Below you'll find band gap, effective electron mass, formation energy and mean nearest-neighbour distance for 7 crystals of space group I4_1/amd that contain oxygen. These are calculated values (PBE, run in Quantum ESPRESSO).

| crystal | band gap (eV) | electron mass (mₑ) | formation energy (eV/atom) | mean nearest-neighbour distance (Å) |
|---|---|---|---|---|
| CaCrO4 | 2.277 | 1.40 | -2.41 | 1.7835 |
| Cu2PbO2 | 0.700 | 0.37 | -0.61 | 1.9804 |
| CaCu2O2 | 1.531 | 0.25 | -1.38 | 1.9410 |
| BaCu2O2 | 1.397 | 0.36 | -1.34 | 2.0084 |
| ZrSiO4 | 4.598 | 3.28 | -3.13 | 1.7248 |
| HfO2 | 4.508 | 0.63 | -3.49 | 2.0673 |
| TiCO4 | 2.118 | 5.24 | -1.98 | 1.5027 |

The mean nearest-neighbour distance ranges from 1.5027 Å for TiCO4 up to 2.0673 Å for HfO2. Broadly, the crystals with a larger effective electron mass are the ones with a smaller mean nearest-neighbour distance, though there are exceptions. HfO2 doesn't fit that tendency. Its effective electron mass is larger than that of CaCu2O2 (0.63 mₑ against 0.25 mₑ), yet its mean nearest-neighbour distance is larger (2.0673 Å against 1.9410 Å).